## Distance to the site's neighbours and change in volume per atom in a set of point defects in crystals that contain selenium

The table below lists the distance to the site's neighbours and change in volume per atom of 7 point defects in crystals that contain selenium, calculated with PBE+D3(BJ) in GPAW 26.7.0.

\begin{tabular}{lrrrr}
\hline
crystal & crystal structure & defect & mean distance to neighbours (Å) & change in volume (\%) \\
\hline
ZrHfSe4 & P-3m1 & I-doped, cell of 36 atoms & 2.98 & 1.114 \\
Se & P3\_121 & 5.56\% Br & 2.72 & 0.624 \\
W3MoSe8 & P-6m2 & As-doped, cell of 36 atoms & 2.53 & -0.639 \\
W2Mo2Se3S5 & Cm & In-doped, cell of 24 atoms & 2.57 & 3.467 \\
ZrTiSe2S2 & P-3m1 & 25\% P & 2.47 & -2.723 \\
Sn2SeS3 & P3m1 & 16.7\% Br, −1\% biaxial strain in the (0001) plane & 2.93 & 2.763 \\
ZnSe & wurtzite & 16.7\% Cu, +2\% biaxial strain in the (0001) plane & 2.42 & -0.690 \\
\hline
\end{tabular}

As a rule, though not without exceptions, a larger change in volume per atom is accompanied by a larger distance to the site's neighbours. A counterexample is provided by In-doped W2Mo2Se3S5 and I-doped ZrHfSe4. The former has the larger change in volume per atom, 3.467 % as opposed to 1.114 %, but the smaller distance to the site's neighbours, 2.57 Å as opposed to 2.98 Å. The largest change in volume per atom in the table belongs to In-doped W2Mo2Se3S5 (3.467 %), whereas the smallest change in volume per atom is found for ZrTiSe2S2 with 25% P (-2.723 %).